### Calculated band gaps for crystals that contain aluminium

The band gaps of 10 crystals that contain aluminium, calculated at the rSCAN level with GPAW, are listed in the table. The crystal structures were not relaxed in these calculations but taken from a prior relaxation with PBE. Unlike the other quantities, the mean atomic mass is fixed by the chemical formula and requires no calculation.

```
crystal,mean atomic mass (u),band gap (eV)
AlAgTe2 (P-3m1),98,0.00
AlSb (wurtzite),74,1.30
Al2Sn (Immm),58,0.00
Al5InAs3N3 (P3m1),43,0.00
Al2GaInN4 (P-42m),37,2.27
RbAlGeO4 (P6_3),36,4.34
Al3InN4 (Pm),31,2.48
Al2InBN4 (Pm),29,2.41
AlGaBN3 (P3m1),25,3.77
Al2O3 (R-3c),20,6.73
```

Crystals with a larger band gap tend to show a lower mean atomic mass. One counterexample is found in AlSb, whose band gap is larger than that of Al5InAs3N3 (1.30 eV against 0.00 eV) while its mean atomic mass is higher (74 u against 43 u). No conclusion on whether each of these crystals can be made is drawn from these calculations. Some of them exist only as models.